The table lists 8 germanium-doped crystals with their distance to the site's neighbours and substitution energy. All values were calculated with PBEsol in VASP 6.6.1.

\begin{tabular}{lrrrr}
\hline
crystal & crystal structure & defect & mean distance to neighbours (Å) & substitution energy (eV) \\
\hline
Ru4AsP & P4mm & Ge-doped, cell of 24 atoms & 2.5786 & -0.024 \\
Al4CuRu & R-3m & Ge-doped, cell of 24 atoms & 2.4799 & -0.031 \\
In2AsP & R3m & Ge-doped, cell of 28 atoms & 2.4691 & 0.959 \\
LaBiO3 & R3c & Ge-doped, cell of 30 atoms & 2.2088 & 0.863 \\
ScAlO3 & R32 & Ge-doped, cell of 40 atoms & 2.0734 & 5.202 \\
AlIn2N3 & P3m1 & Ge-doped, cell of 24 atoms & 1.9858 & 2.759 \\
In5BP2N4 & P3m1 & Ge-doped, cell of 36 atoms & 1.9261 & 0.449 \\
AlCuSi2O6 & C2/c & Ge-doped, cell of 40 atoms & 1.9099 & 5.619 \\
\hline
\end{tabular}

- Of all crystals here, Ge-doped AlCuSi2O6 has the highest substitution energy. Its value is 5.619 eV. The lowest substitution energy belongs to Ge-doped Al4CuRu, with -0.031 eV.
- The table shows a trend. When the distance to the site's neighbours is larger, the substitution energy is mostly lower.
- Compare Ge-doped In2AsP and Ge-doped In5BP2N4: distance to the site's neighbours 2.4691 Å and 1.9261 Å, substitution energy 0.959 eV and 0.449 eV. Here the crystal with the larger distance to the site's neighbours has the higher substitution energy, against the trend.
- Ge-doped In5BP2N4 and Ge-doped AlCuSi2O6 are close in distance to the site's neighbours, with 1.9261 Å and 1.9099 Å. In substitution energy they are far apart, at 0.449 eV and 5.619 eV.
- Group the crystals that contain oxygen. There are 3 of them, with a mean substitution energy of 3.895 eV. The others average 0.822 eV.

All defects here carry no charge. The energies assume that atoms are exchanged with the pure elements.